Band gap, refractive index and lattice parameter a in a set of crystals of space group P6_3/mmc that contain bromine

Listed below are 9 crystals of space group P6_3/mmc that contain bromine together with their band gap, refractive index and lattice parameter a, each obtained from a PBEsol calculation in VASP.

```
crystal,band gap (eV),long-wavelength refractive index,a (Å)
CsCaBr3,4.101,1.748,7.71
CsCdBr3,2.847,1.887,7.62
CsMgBr3,4.085,1.792,7.55
RbCdBr3,2.683,1.865,7.51
CsZnBr3,3.227,1.910,7.50
RbZnBr3,3.028,1.888,7.35
K3Mo2BrO7,3.116,1.746,5.98
RbBr,4.112,1.484,5.82
KBr,4.197,1.491,5.57
```

As a rule, though not without exceptions, the crystals with a larger band gap are those with a lower refractive index. One departure from the trend involves CsZnBr3 and RbCdBr3. The band gap is 3.227 eV for CsZnBr3 and 2.683 eV for RbCdBr3, whereas the refractive index is 1.910 and 1.865 respectively, so the refractive index of CsZnBr3 is higher despite its larger band gap. In the same way, although the band gap of CsMgBr3 (4.085 eV) is larger than that of K3Mo2BrO7 (3.116 eV), the refractive index of CsMgBr3 (1.792) is higher than that of K3Mo2BrO7 (1.746). The highest refractive index in the table belongs to CsZnBr3 (1.910). The lowest refractive index belongs to RbBr (1.484). If the table is divided according to whether the crystals contain caesium, the 4 that do have a mean refractive index of 1.834 and the rest 1.695.